For 8 crystals that contain gold, the Grüneisen parameter and bulk modulus were obtained from PET-OMAD-S calculations carried out with UPET, and the results are collected in the following table.

```
crystal	Grüneisen parameter at 300 K	bulk modulus (GPa)
Au2Bi (cubic Laves)	3.53	120.03
CdAu (Pmma)	2.97	108.85
ScAu4 (I4/m)	2.89	141.84
Cu6AuPt (Fm-3m)	2.53	171.92
SrAu2Si2 (I4/mmm)	2.28	93.03
AuSn (NiAs type)	2.23	84.61
AlGaAu (half-Heusler)	1.79	94.69
Li2GaAu (F-43m)	1.72	67.41
```

As a rule, those crystals whose Grüneisen parameter is larger also have a bulk modulus that is higher. Not every pair follows the trend. Au2Bi, whose Grüneisen parameter is larger than that of Cu6AuPt (3.53 versus 2.53), has a bulk modulus of 120.03 GPa, which is lower than the 171.92 GPa found for Cu6AuPt.